# Computed mean nearest-neighbour distance and formation energy of crystals that contain hafnium

This page collects 12 crystals that contain hafnium together with their mean nearest-neighbour distance and formation energy, which we calculated with r2SCAN using VASP.

```
crystal     structure  mean nearest-neighbour distance (Å)  formation energy (eV/atom)
LuHf2TaO8         I-4                               1.9957                      −3.677
BaHf2SnO6      P4/mmm                               2.2304                      −3.194
ZrHfSi2O8          P2                               1.8077                      −3.177
HfTa3O8          Pmmm                               2.0261                      −3.049
Hf2N2O            P-1                               2.0529                      −2.479
ZrHf2CN           R3m                               2.2349                      −1.242
ZrHf2W2N5        Imm2                               2.1934                      −1.191
HfSnS4           Imma                               2.5490                      −1.112
ZrHf3Si3Ge         Pm                               2.5842                      −0.836
ZrHfCo4Si4       C2/m                               2.3474                      −0.740
Hf3Pt           Pm-3n                               2.7637                      −0.577
Zr3HfGa2         Fmm2                               2.8103                      −0.519
```

Zr3HfGa2 shows the highest formation energy in this set, −0.519 eV/atom, and LuHf2TaO8 the lowest, −3.677 eV/atom. The mean nearest-neighbour distance and the formation energy broadly move together here, with a larger mean nearest-neighbour distance typically paired with a higher formation energy.

BaHf2SnO6 and HfTa3O8 break the pattern: BaHf2SnO6 has the larger mean nearest-neighbour distance of the two (2.2304 Å versus 2.0261 Å), and still its formation energy (−3.194 eV/atom) is lower than that of HfTa3O8 (−3.049 eV/atom). The 5 crystals that contain oxygen have a mean formation energy of −3.115 eV/atom, while the others average −0.888 eV/atom.